### Degree of spin polarisation near the Fermi level, maximum atomic spin moment and density of states near the Fermi level of crystals that contain selenium

We report the degree of spin polarisation near the Fermi level, maximum atomic spin moment and density of states near the Fermi level of 8 crystals that contain selenium. The values were obtained from r2SCAN calculations in VASP 6.6.1. Before these calculations, the structures were relaxed with rVV10, which is a different method.

| crystal | structure | degree of spin polarisation (%) | max. spin moment of an atom (μB) | DOS within 0.2 eV of the Fermi level (states/eV per atom) |
|---|---|---|---|---|
| NbFeTe2Se2 | P-6m2 | 26 | 3.00 | 0.642 |
| NbFeSe2S2 | P-6m2 | 3 | 2.47 | 0.619 |
| CrSe2 | P-3m1 | 50 | 2.92 | 0.502 |
| VSe2 | P-3m1 | 81 | 1.37 | 0.490 |
| VPtSe2S2 | C2/m | 60 | 1.48 | 0.414 |
| Zr2MoSe6 | C2/m | 86 | 1.84 | 0.358 |
| MoSn2Se6 | C2/m | 40 | 1.51 | 0.352 |
| ReWTe2Se2 | P3m1 | 92 | 1.03 | 0.312 |

A higher degree of spin polarisation near the Fermi level generally goes with a smaller maximum atomic spin moment, although not in every case. The tendency does not hold for Zr2MoSe6 and VPtSe2S2. Although Zr2MoSe6 has a higher degree of spin polarisation near the Fermi level, 86 % compared with 60 %, its maximum atomic spin moment of 1.84 μB is larger than the 1.48 μB of VPtSe2S2. Across the table, the degree of spin polarisation near the Fermi level spans from 3 % for NbFeSe2S2 up to 92 % for ReWTe2Se2.